## Crystals with the Heusler structure, calculated Fermi velocity, elastic constant C12 and lattice parameter a

Listed here are 9 crystals with the Heusler structure with their Fermi velocity, elastic constant C12 and lattice parameter a. I obtained every value from LDA calculations run in VASP 6.6.1.

```
crystal	mean Fermi velocity (×10⁵ m/s)	C12 (GPa)	a (Å)
AlOs2Mo	3.64	249.72	6.077
Ni2AuSn	7.06	184.95	6.055
ZnNi2Ge	6.67	184.56	5.677
Ni2AgSn	6.63	169.53	6.031
LiGa2Ir	8.26	141.45	5.969
TiInCu2	4.47	133.85	6.100
LiIn2Ir	9.13	115.68	6.397
Li2AuPd	10.95	88.21	5.881
Li2AlAg	10.65	52.14	6.081
```

At the top end of elastic constant C12 is AlOs2Mo with 249.72 GPa. At the bottom end is Li2AlAg with 52.14 GPa. Where the elastic constant C12 is higher, the Fermi velocity tends to be lower. Ni2AuSn goes against this. Its elastic constant C12 is higher than that of TiInCu2 (184.95 GPa against 133.85 GPa), yet its Fermi velocity is higher (7.06 ×10⁵ m/s against 4.47 ×10⁵ m/s). I find a mean elastic constant C12 of 99.37 GPa for the 4 crystals that contain lithium and of 184.52 GPa for the remainder.